### The density of states near the Fermi level and mean nearest-neighbour distance of crystals that contain carbon

The values in the table below are the density of states near the Fermi level and mean nearest-neighbour distance of 12 crystals that contain carbon, calculated with PBE using the unnamed code.

```
crystal,DOS within 0.2 eV of the Fermi level (states/eV per atom),mean nearest-neighbour distance (Å)
SnC (R-3m),0.14,1.89
SiGeC (Cm),0.16,1.85
TaSi3Ge2C2 (Pm),0.18,2.05
HfTa2C3 (I4/mmm),0.29,2.24
Si3Ge2PbC2 (Pm),0.30,2.12
TaNbC2 (R-3m),0.35,2.23
MoC2 (P6_222),0.35,2.14
NiGeC (half-Heusler),0.41,2.27
HfNb2VC4 (R3m),0.42,2.21
TaWMoC3 (P3m1),0.44,2.19
Rb4Cd2CS2 (P4/mmm),0.68,3.00
Ti3C2F (P-4m2),0.83,2.20
```

Of all the crystals in the table, Ti3C2F has the highest density of states near the Fermi level, at 0.83 states/eV per atom, while SnC has the lowest, at 0.14 states/eV per atom. The mean nearest-neighbour distance follows the density of states near the Fermi level fairly well, in the sense that crystals whose density of states near the Fermi level is higher mostly have a larger mean nearest-neighbour distance too. TaWMoC3 and HfTa2C3 go against the trend. With a density of states near the Fermi level of 0.44 states/eV per atom, TaWMoC3 lies above HfTa2C3 at 0.29 states/eV per atom, while its mean nearest-neighbour distance is smaller, at 2.19 Å against 2.24 Å. The 3 crystals that contain silicon have a mean density of states near the Fermi level of 0.21 states/eV per atom, while the others average 0.43 states/eV per atom.